**The density and mean nearest-neighbour distance of crystals of space group P3m1 that contain selenium**

We calculated the density and mean nearest-neighbour distance of 8 crystals of space group P3m1 that contain selenium. The calculations used PBEsol and were run in Quantum ESPRESSO 7.5.

```
crystal     density (g/cm³)  mean nearest-neighbour distance (Å)
Cd3Te2Se              5.756                                2.725
Mg3Te2Se              3.654                                2.676
Cd7HgSe8              5.929                                2.639
Cd4Hg2SeS5            5.898                                2.540
Cd4SeS3               5.057                                2.539
Mg3ZnSe4              3.751                                2.516
Mg2Hg2SeS3            5.229                                2.508
TiWSeS                9.415                                2.455
```

Of all crystals in the table, TiWSeS has the highest density and Mg3Te2Se the lowest. In this table, the density and the mean nearest-neighbour distance show no clear relation. The mean density is 4.211 g/cm³ for the 3 crystals that contain magnesium, and 6.411 g/cm³ for the others.